### Maximum zone-centre phonon frequency without LO shift, volume per atom, minimum optical phonon frequency and density of states near the Fermi level for a set of crystals that contain aluminium

The table below gives calculated values of the maximum zone-centre phonon frequency without LO shift, volume per atom, minimum optical phonon frequency and density of states near the Fermi level for 7 crystals that contain aluminium. All calculations used PBEsol as implemented in SIESTA.

```
crystal,"max. phonon at Γ, no LO shift (cm⁻¹)",volume per atom (Å³),min. optical phonon at Γ (cm⁻¹),DOS within 0.2 eV of the Fermi level (states/eV per atom)
AlNi2W (Heusler),320,12.586,176.4,0.657
Al2Ni (Immm),461,13.205,215.0,0.274
Al2PtRh (P4/mmm),394,13.862,103.1,0.404
Al2Ge (CdI2 type),296,16.887,65.4,0.410
Li2AlPTe (P4/mmm),456,19.483,-48.9,0.190
CsZn2Al2 (I4/mmm),246,23.813,44.1,0.633
AlAgTe2 (P-3m1),276,24.479,56.6,0.172
```

The volume per atom ranges from 12.586 Å³ for AlNi2W to 24.479 Å³ for AlAgTe2. A higher minimum optical phonon frequency mostly goes together with a smaller volume per atom. Exceptions do occur. AlAgTe2 has a higher minimum optical phonon frequency than Li2AlPTe (56.6 cm⁻¹ against −48.9 cm⁻¹), yet its volume per atom is larger (24.479 Å³ against 19.483 Å³). Imaginary frequencies appear in the table as negative values. Their presence shows that the structure is dynamically unstable in the form considered.